Calculated net spin moments per atom for crystals of space group R-3m

Calculations with PBE, performed in VASP 6.6.1, provide the net spin moments per atom of the 11 crystals of space group R-3m tabulated below. No calculation is involved in the mean atomic mass, which is fixed by the chemical formula.

```
crystal,net moment per atom (μB),mean atomic mass (u)
Ti5Mn2C3,0.00,39
HfCrC2,0.39,64
Y2Al6CoSi4,0.00,39
CaMnO2,1.25,32
Mg6CuS7,0.06,31
CaNiO2,0.50,33
Ti4VAl2B3,0.00,33
La2Fe15Co2,2.04,65
Mn7Ga13Ni6,0.73,63
Co2Ni4Pt,0.90,78
Co6AuGe4,0.00,76
```

Knowledge of the net spin moment per atom of a crystal in this table gives little indication of its mean atomic mass.